Table of mean nearest-neighbour distance and density for crystals of two elements

Calculations with CHGNet 0.3.0 in the chgnet package gave the mean nearest-neighbour distance and density shown here for 17 crystals of two elements. The mean atomic mass follows directly from the formula of each crystal and is not a result of the calculations.

| crystal | structure | mean nearest-neighbour distance (Å) | density (g/cm³) | mean atomic mass (u) |
|---|---|---|---|---|
| MgO | zinc blende | 2.011 | 2.674 | 20.15 |
| AlF3 | R-3c | 1.821 | 2.970 | 20.99 |
| LiAl3 | Cu3Au type | 2.847 | 2.236 | 21.97 |
| Sc2O3 | Pna2_1 | 2.024 | 3.629 | 27.58 |
| ZnF2 | Pbcn | 2.039 | 4.752 | 34.46 |
| Ge3N4 | Fd-3m | 1.944 | 6.324 | 39.13 |
| BSb | CsCl type | 2.761 | 6.790 | 66.28 |
| CaBr2 | fluorite | 3.095 | 3.635 | 66.63 |
| SiSn | zinc blende | 2.623 | 4.385 | 73.40 |
| YCu | CsCl type | 3.003 | 6.073 | 76.23 |
| HfSi2 | Fddd | 2.540 | 7.887 | 78.22 |
| CsCl | rock salt | 3.560 | 3.099 | 84.18 |
| HfC | P6_3mc | 2.190 | 10.981 | 95.25 |
| Ag3Sn | Pmmn | 2.971 | 9.416 | 110.58 |
| Ag3Sb | Pmmn | 2.978 | 9.286 | 111.34 |
| CeTe | rock salt | 3.180 | 6.914 | 133.86 |
| WSn2 | P6_222 | 2.898 | 11.451 | 140.42 |

Across the table, the density ranges from 2.236 g/cm³ for LiAl3 to 11.451 g/cm³ for WSn2. A higher density mostly goes with a higher mean atomic mass in this set.

Against the trend, Ge3N4, although its density (6.324 g/cm³) is higher than that of CsCl (3.099 g/cm³), has a mean atomic mass of 39.13 u, which is lower than the 84.18 u of CsCl. CsCl is less dense than Ge3N4 although its atoms are heavier. The reason is the volume per atom: 45.11 Å³ for CsCl against 10.28 Å³ for Ge3N4. A further exception is HfC: its density is higher than that of CeTe (10.981 g/cm³ against 6.914 g/cm³), yet its mean atomic mass is lower (95.25 u against 133.86 u). For CeTe the volume per atom is 32.15 Å³, for HfC it is 14.40 Å³. This difference outweighs the higher mean atomic mass of CeTe and makes CeTe the less dense crystal.